Density, elastic constant C44, maximum zone-centre phonon frequency without LO shift and elastic constant C33 of crystals of four elements: calculated values

Below, 13 crystals of four elements are listed together with their density, elastic constant C44, maximum zone-centre phonon frequency without LO shift and elastic constant C33, which were obtained from MACE-MPA-0+D3(BJ) calculations in MACE. It should be kept in mind that the possibility of making all of these crystals is not shown by such calculations. Some of them exist only on paper.

| crystal | density (g/cm³) | C44 (GPa) | max. phonon at Γ, no LO shift (cm⁻¹) | C33 (GPa) |
|---|---|---|---|---|
| AlGaCu2O4 (R-3m) | 5.641 | 33 | 747 | 480.18 |
| HfAl2SnO6 (P4/mmm) | 7.310 | 133 | 875 | 345.81 |
| Y2AlGaO6 (R-3) | 5.772 | 82 | 742 | 321.97 |
| Li2TaNbO6 (R-3) | 5.912 | 107 | 898 | 253.18 |
| Sc2Zn2CdO6 (R3m) | 4.973 | 23 | 637 | 217.72 |
| MgHf2ZnO6 (R3) | 7.763 | 48 | 640 | 215.67 |
| Al4SbAs2P (P3m1) | 3.641 | 30 | 439 | 161.68 |
| Be3Cd3Se5S (P3m1) | 5.013 | 2 | 568 | 148.16 |
| ZrGe2SnO6 (R3m) | 5.233 | 29 | 714 | 121.29 |
| Al2CdSiO6 (P-3m1) | 4.484 | 41 | 879 | 118.09 |
| Zn3Cd3Se5S (P3m1) | 5.282 | 12 | 306 | 107.72 |
| ZnCdSeS (R3m) | 4.989 | 15 | 293 | 106.96 |
| TiPbBi2O6 (R3) | 8.440 | 21 | 574 | 64.65 |

Where the elastic constant C44 is higher, the elastic constant C33 is mostly higher too. Against the trend, a higher elastic constant C44 is found for Al2CdSiO6 than for Sc2Zn2CdO6 (41 GPa and 23 GPa), whereas the elastic constant C33 of Al2CdSiO6 is lower: 118.09 GPa, compared with 217.72 GPa. For AlGaCu2O4 an elastic constant C33 of 480.18 GPa was obtained, the highest in the set, and for TiPbBi2O6 one of 64.65 GPa, the lowest.